A look at point defects in crystals that contain germanium through their distance to the site's neighbours and change in volume per atom

For 12 point defects in crystals that contain germanium, we calculated the distance to the site's neighbours and change in volume per atom with rev-vdW-DF2, using Quantum ESPRESSO. The results are collected in the table that follows.

| crystal | crystal structure | defect | mean distance to neighbours (Å) | change in volume (%) |
|---|---|---|---|---|
| Ge4TeSeS2 | Pm | 25% P | 2.4452 | -1.110 |
| KNaAl2Ge2 | P4mm | 25% Si | 2.5793 | -0.643 |
| ScInGe2Te5 | P3m1 | 5% Sb | 2.7747 | -0.618 |
| Ge3SnSe3S | Pm | 16.7% Sb | 2.8809 | 1.561 |
| GeSnSe2 | Pmn2_1 | 25% Bi | 2.8836 | -0.530 |
| Ti2Ge2Te5 | P-3m1 | 25% Al | 2.9017 | -0.140 |
| Ge2As2Te5 | P-3m1 | 12.5% Si | 2.9076 | -1.134 |
| GeSnSeS | Pmn2_1 | 25% Sb | 2.9416 | 5.195 |
| GeBi2Te4 | R-3m | As-doped, cell of 28 atoms | 2.9476 | -2.495 |
| ScGe2SbTe5 | P3m1 | 20% Cl | 2.9631 | -1.097 |
| Sc2Ge2Te5 | P-3m1 | Ga-doped, cell of 36 atoms | 2.9976 | -0.342 |
| Ge2SbAsTe5 | P3m1 | 5% I | 3.2123 | 0.468 |

Among these crystals, no consistent link between the distance to the site's neighbours and the change in volume per atom stands out. The crystals GeSnSeS with 25% Sb and ScGe2SbTe5 with 20% Cl have nearly the same distance to the site's neighbours, 2.9416 Å and 2.9631 Å, yet their change in volume per atom differs clearly: 5.195 % against -1.097 %. Of all the crystals in the table, Ge2SbAsTe5 with 5% I has the largest distance to the site's neighbours, at 3.2123 Å, and Ge4TeSeS2 with 25% P has the smallest, at 2.4452 Å.